## Calculated density, bulk modulus, Young's modulus and volume per atom of crystals of 5 elements

For 13 crystals of 5 elements we ran PET-OMAD-S calculations in UPET. The table shows the resulting density, bulk modulus, Young's modulus and volume per atom.

| crystal | density (g/cm³) | bulk modulus (GPa) | Young's modulus (GPa) | volume per atom (Å³) |
|---|---|---|---|---|
| Zn7CdTeSe3S4 (Pm) | 4.99 | 63.8 | 70 | 22.100 |
| MgAlIn3CdS8 (R3m) | 4.20 | 72.0 | 67 | 21.612 |
| ZrHfTi2Si2Ge2 (Pm) | 7.22 | 135.5 | 202 | 16.294 |
| GaIn3SbAs2P (Pm) | 5.41 | 53.9 | 65 | 27.515 |
| Si2GeSnPbC3 (Cm) | 6.46 | 122.3 | 162 | 15.770 |
| MgHgSnSe2S2 (C2) | 5.04 | 26.5 | 35 | 26.641 |
| Sc2Al2GaInN6 (C2) | 5.59 | 213.1 | 303 | 10.213 |
| Ba2AlGaSi2H2 (Cm) | 4.42 | 49.0 | 88 | 20.170 |
| MgAl2In2CdS8 (Imm2) | 3.88 | 73.7 | 71 | 20.698 |
| Al4Ga4Sb6PN (I-42m) | 4.87 | 58.3 | 75 | 24.794 |
| MgZn2CdSeS3 (Cm) | 4.15 | 63.0 | 61 | 22.114 |
| Ga3In3SbAs2P3 (Cm) | 5.10 | 59.0 | 73 | 24.921 |
| LiLaCdSbAs (Pmmm) | 6.47 | 51.8 | 58 | 23.343 |

The bulk modulus ranges from 26.5 GPa for MgHgSnSe2S2 up to 213.1 GPa for Sc2Al2GaInN6. Crystals with a higher bulk modulus tend to have a smaller volume per atom, though not in every case. An example that breaks the pattern: MgZn2CdSeS3 (bulk modulus 63.0 GPa, volume per atom 22.114 Å³) and Ba2AlGaSi2H2 (bulk modulus 49.0 GPa, volume per atom 20.170 Å³). Although the bulk modulus of MgZn2CdSeS3 is higher, its volume per atom is larger.